## Antimony-doped crystals that contain ruthenium: substitution energy, change in volume per atom and distance to the site's neighbours

The table below lists substitution energy, change in volume per atom and distance to the site's neighbours for 10 antimony-doped crystals that contain ruthenium, calculated with PBEsol in VASP 6.6.1.

```
crystal,crystal structure,defect,substitution energy (eV),change in volume (%),mean distance to neighbours (Å)
VRuCN,P3m1,"Sb-doped, cell of 32 atoms",7.31,3.30,2.163
RuTe2,Pa-3,"Sb-doped, cell of 24 atoms",2.49,5.44,2.931
ZrRuP,P-62m,"Sb-doped, cell of 27 atoms",2.27,2.73,2.772
LaRu2P2,I4/mmm,"Sb-doped, cell of 25 atoms",1.64,2.46,2.586
YRu2Si2,I4/mmm,"Sb-doped, cell of 25 atoms",1.31,2.47,2.546
RuGe,P2_13,"Sb-doped, cell of 32 atoms",0.99,1.50,2.842
Ru,hcp,"Sb-doped, cell of 36 atoms",0.86,1.26,2.735
YAl2Ru3,P6/mmm,"Sb-doped, cell of 36 atoms",0.45,1.30,2.572
Ru3PbO8,C2/m,"Sb-doped, cell of 24 atoms",-0.44,2.12,1.996
RuO2,P4_2/mnm,"Sb-doped, cell of 24 atoms",-0.66,2.21,2.018
```

Of all entries, Sb-doped RuTe2 shows the largest change in volume per atom and Sb-doped Ru the smallest: 5.44 % against 1.26 %. In most pairs of crystals, the one with the higher substitution energy also has the larger change in volume per atom. Compare Sb-doped Ru and Sb-doped RuO2: Sb-doped Ru has the higher substitution energy (0.86 eV, −0.66 eV), yet its change in volume per atom of 1.26 % is smaller than that of Sb-doped RuO2, 2.21 %. Defect energies are given for neutral defects, with atoms exchanged with the pure elements.